The table below lists the density of states near the Fermi level and surface energy of 10 films that contain tellurium, all calculated with PBEsol in GPAW.

\begin{tabular}{lrrrr}
\hline
crystal & crystal structure & film & DOS within 0.2 eV of the Fermi level (states/eV per atom) & surface energy (J/m²) \\
\hline
ZrWTe8(100) & P422 & 6.5 Å & 0.743 & 0.23 \\
AuSbTe2(11-20) & R3m & 6.2 Å & 0.471 & 0.42 \\
ZrTe(10-10) & NiAs type & 12.8 Å & 0.667 & 0.98 \\
PtTe2(11-20) & CdI2 type & 4.1 Å & 0.594 & 0.72 \\
MnCrTe2(10-10) & P-3m1 & 14.2 Å & 0.573 & 0.62 \\
NiCuTeSe(11-20) & R3m & 5.5 Å & 0.572 & 0.75 \\
PtTeS(11-20) & P3m1 & 9.6 Å & 0.421 & 1.03 \\
HfGeTe(100) & P4/nmm & 3.8 Å & 0.749 & 0.95 \\
PdTe2(11-20) & CdI2 type & 8.1 Å & 0.573 & 0.76 \\
TiZnTe4(100) & P2/m & 17.7 Å & 0.531 & 0.08 \\
\hline
\end{tabular}

Among the entries, HfGeTe(100) has the highest density of states near the Fermi level at 0.749 states/eV per atom, while PtTeS(11-20) has the lowest, at 0.421 states/eV per atom. The surface energy and the density of states near the Fermi level show no clear relation to each other in this table.